The table below lists the mean nearest-neighbour distance and surface energy of 12 films that contain tungsten, all calculated with MACE-MPA-0 in MACE.

\begin{tabular}{lrrrr}
\hline
crystal & crystal structure & film & mean nearest-neighbour distance (Å) & surface energy (J/m²) \\
\hline
Ag2W3(010) & Fmmm & 4.4 Å & 2.68 & 1.8 \\
TiAl6W(010) & C2/m & 9.5 Å & 2.63 & 1.8 \\
NbWSi2Ge2(010) & Amm2 & 7.0 Å & 2.62 & 1.5 \\
Nb3WSi8(010) & Immm & 8.1 Å & 2.58 & 2.0 \\
Nb3W2Mo(11-20) & P3m1 & 4.6 Å & 2.62 & 2.4 \\
Ir3W(0001) & P6\_3/mmc & 8.8 Å & 2.64 & 2.5 \\
W2Si3Ge(001) & Imma & 12.0 Å & 2.57 & 1.9 \\
MgWO4(010) & P2/c & 17.3 Å & 1.91 & 0.6 \\
W3Mo2Si10(010) & Fmmm & 7.8 Å & 2.57 & 2.3 \\
MnW(010) & Cmm2 & 8.5 Å & 2.53 & 2.6 \\
WSi2(001) & I4/mmm & 15.7 Å & 2.57 & 2.2 \\
TiWSi2(100) & Pmn2\_1 & 4.0 Å & 2.55 & 1.6 \\
\hline
\end{tabular}

Of the crystals listed, MnW(010) has the highest surface energy, 2.6 J/m², and MgWO4(010) the lowest, 0.6 J/m². The mean nearest-neighbour distance does not follow the surface energy in any recognisable way here.